# The elastic constant C11 and bulk modulus of crystals that contain phosphorus

The table lists the elastic constant C11 and bulk modulus of 8 crystals that contain phosphorus. All values were calculated with SevenNet-l3i5 in SevenNet 0.13.0.

```
crystal,structure,C11 (GPa),bulk modulus (GPa)
NbP,I4_1md,325.9,193.14
Y4PN3,Pm-3m,218.5,112.98
BP,zinc blende,189.6,137.91
LuPd4P2,P4_2/mnm,164.7,128.09
AlGa3As2P2,P-4m2,123.0,68.40
Ga2AsP,I-42d,99.2,66.90
Mg2SnPI3,P4/mmm,93.9,43.38
Al4Sb2AsP,R3m,90.8,56.70
```

The bulk modulus ranges from 43.38 GPa for Mg2SnPI3 to 193.14 GPa for NbP. A tendency is seen between bulk modulus and elastic constant C11. Where the bulk modulus is higher, the elastic constant C11 is mostly higher too. One exception is BP compared with Y4PN3: BP has the higher bulk modulus of the two (137.91 GPa against 112.98 GPa), yet its elastic constant C11 is lower (189.6 GPa against 218.5 GPa). The crystals that contain arsenic number 3. A mean bulk modulus of 64.00 GPa is found for them, against 123.10 GPa for the rest.